Using UPET 0.3.1 at the PET-OMat-S level, the mean nearest-neighbour distance and density were worked out for 11 crystals with the cubic perovskite structure, as the table shows. The average atomic mass came from the formula alone, not from the calculations.

| crystal | mean nearest-neighbour distance (Å) | density (g/cm³) | mean atomic mass (u) |
|---|---|---|---|
| NaCaF3 | 2.40 | 2.29 | 24 |
| ZnAgH3 | 1.98 | 6.02 | 35 |
| CaSnO3 | 2.20 | 5.10 | 41 |
| SrGeO3 | 2.09 | 6.02 | 42 |
| ZrGeO3 | 2.24 | 4.98 | 42 |
| CsSrH3 | 2.65 | 3.18 | 45 |
| LaMnO3 | 2.13 | 6.56 | 48 |
| NdCoO3 | 2.05 | 7.67 | 50 |
| SmNiO3 | 2.05 | 7.81 | 51 |
| ZrSnO3 | 2.26 | 5.90 | 52 |
| SiPbO3 | 2.03 | 8.95 | 57 |

Crystals with a higher density mostly had a smaller mean nearest-neighbour distance. One exception was NdCoO3 compared with ZnAgH3. Its density was higher, at 7.67 g/cm³ versus 6.02 g/cm³, but its mean nearest-neighbour distance, at 2.05 Å, was larger than the 1.98 Å of ZnAgH3. No crystal in the table exceeded the mean nearest-neighbour distance of CsSrH3, which came to 2.65 Å, and none fell below the 1.98 Å of ZnAgH3.